### A table of maximum zone-centre phonon frequency without LO shift, density, volume per atom and minimum optical phonon frequency for crystals of space group Cm

For 13 crystals of space group Cm we list here the maximum zone-centre phonon frequency without LO shift, density, volume per atom and minimum optical phonon frequency, which were obtained from calculations with PET-MAD-S 1.6, carried out in UPET.

| crystal | max. phonon at Γ, no LO shift (cm⁻¹) | density (g/cm³) | volume per atom (Å³) | min. optical phonon at Γ (cm⁻¹) |
|---|---|---|---|---|
| Si11Pb | 506.0 | 3.316 | 21.5 | 59.27 |
| Li2CuTeS3I | 388.8 | 3.745 | 23.7 | 69.07 |
| AlGa2AsP2 | 423.7 | 3.969 | 21.1 | 91.94 |
| Si3Ge3C | 681.7 | 4.142 | 18.0 | 77.48 |
| Ta3VS10 | 473.4 | 4.289 | 25.3 | −44.46 |
| GaIn2AsP2 | 345.0 | 4.903 | 24.6 | 64.49 |
| Al2Ga5InAs8 | 366.2 | 4.923 | 23.5 | 45.64 |
| Ge3TeSeS | 244.5 | 5.145 | 24.6 | 68.60 |
| Ta3VO10 | 1060.2 | 5.283 | 16.9 | −109.05 |
| Zn3Cd5Te8 | 183.1 | 5.675 | 32.5 | 25.08 |
| Cd2HgSeS2 | 278.7 | 5.881 | 26.8 | 28.05 |
| Sn2Bi2Te4Se | 138.7 | 6.643 | 34.6 | −69.60 |
| Pd2GeBi | 193.6 | 10.540 | 19.5 | −45.57 |

- The minimum optical phonon frequency and the density tend to run in opposite directions: where the minimum optical phonon frequency is higher, the density is mostly lower.
- A departure from this tendency is seen for Si3Ge3C and Si11Pb. Of the two, Si3Ge3C has the higher minimum optical phonon frequency, 77.48 cm⁻¹ compared with 59.27 cm⁻¹, whereas its density, 4.142 g/cm³, is higher than the 3.316 g/cm³ of Si11Pb.
- Among these crystals the density is highest for Pd2GeBi, at 10.540 g/cm³, and lowest for Si11Pb, at 3.316 g/cm³.

The phonon frequencies are listed in the table below, with imaginary frequencies written as negative numbers by convention, so any negative entry marks a structure that is unstable in this form.